# Calculated volume per atom, formation energy and net spin moment per atom outside the frozen 4f shells for crystals of space group P4/mbm

We calculated the volume per atom, formation energy and net spin moment per atom outside the frozen 4f shells of 19 crystals of space group P4/mbm with PBE. The calculations were run in VASP 6.6.1, and the results are collected in the table below. Unlike the other columns, the mean atomic mass was not calculated but simply taken from the formula.

| crystal | mean atomic mass (u) | volume per atom (Å³) | formation energy (eV/atom) | net moment per atom, without frozen 4f (μB) |
|---|---|---|---|---|
| Nd2MgNi2 | 86.03 | 21.77 | −0.305 | 0.0 |
| Pr2MnIr5B2 | 131.95 | 15.54 | −0.418 | 0.0 |
| Dy2Ni2Sn | 112.22 | 19.79 | −0.602 | 0.0 |
| Tb2Ni2Pd | 108.33 | 18.64 | −0.560 | 0.0 |
| Ho2InNi2 | 112.41 | 19.71 | −0.525 | 0.0 |
| TmNi9Sn2 | 77.88 | 13.50 | −0.239 | 0.0 |
| LiDy2Co2 | 89.96 | 19.14 | −0.067 | 0.0 |
| Dy9Fe2P4 | 113.21 | 22.00 | −0.815 | 0.1 |
| ErIn2Ni9 | 77.09 | 13.53 | −0.219 | 0.1 |
| DyIn2Ni9 | 76.70 | 13.59 | −0.221 | 0.1 |
| NdIn2Ni9 | 75.18 | 13.85 | −0.207 | 0.1 |
| Ho3V4RhB2 | 82.31 | 16.96 | −0.033 | 0.1 |
| SmMg2Cr9 | 55.58 | 14.76 | 0.432 | 0.1 |
| Tb2InCo2 | 110.11 | 20.08 | −0.279 | 0.2 |
| Tm2MnC2 | 83.36 | 13.83 | −0.002 | 0.6 |
| Tb2CdFe2 | 108.39 | 20.91 | −0.066 | 0.7 |
| Er2Fe2Sn | 112.98 | 20.21 | −0.245 | 0.7 |
| Pr3Fe4RhB2 | 77.06 | 16.93 | −0.006 | 0.7 |
| DyFe9Pb2 | 89.96 | 15.15 | 0.162 | 1.7 |

Among these crystals the volume per atom is largest for Dy9Fe2P4 and smallest for TmNi9Sn2, with values of 22.00 Å³ and 13.50 Å³. As a rule, crystals with a higher mean atomic mass also have a larger volume per atom, though the tendency is not strict.

Compare Pr2MnIr5B2 with Nd2MgNi2: the mean atomic mass of Pr2MnIr5B2 is higher (131.95 u against 86.03 u), while its volume per atom is smaller (15.54 Å³ against 21.77 Å³). This runs against the tendency. The 3 crystals that contain terbium have a mean volume per atom of 19.88 Å³. For the others the mean is 16.89 Å³. TmNi9Sn2 and Pr3Fe4RhB2 have nearly the same mean atomic mass (77.88 u and 77.06 u), but clearly different volumes per atom: 13.50 Å³ and 16.93 Å³.